**Effective electron mass, effective hole mass and minimum direct gap for a set of crystals that contain indium**

All entries are calculated values: the effective electron mass, effective hole mass and minimum direct gap of 8 crystals that contain indium, computed with AM05 using VASP. The crystal structures used here had previously been relaxed with PBE.

```
crystal            electron mass (mₑ)  hole mass (mₑ)  minimum direct gap (eV)
Li2GaInO4 (P-6m2)               0.321            1.47                    2.088
Y3In2N5 (R-3m)                  0.485            0.59                    1.669
ScAl2In3N6 (P31m)               0.192            0.56                    1.265
ScInN2 (R-3m)                   0.689            0.41                    2.306
YSc6InN8 (C2/m)                 0.260            0.38                    0.348
AlIn2N3 (P3m1)                  0.072            0.22                    0.338
AlIn4P5 (Imm2)                  0.075            0.17                    0.859
AlIn5P6 (Cm)                    0.069            0.16                    0.820
```

Li2GaInO4 and AlIn5P6 mark the two ends of the effective hole mass range, at 1.47 mₑ and 0.16 mₑ respectively. Effective hole mass and effective electron mass are positively correlated in this set: crystals whose effective hole mass is larger mostly have a larger effective electron mass. One exception concerns Li2GaInO4 and ScInN2. The effective hole mass is larger for Li2GaInO4 (1.47 mₑ) than for ScInN2 (0.41 mₑ), whereas the effective electron mass is smaller for Li2GaInO4 (0.321 mₑ) than for ScInN2 (0.689 mₑ). Among the entries, 4 crystals contain aluminium. Their mean effective hole mass is 0.28 mₑ, against 0.71 mₑ for the rest of the table.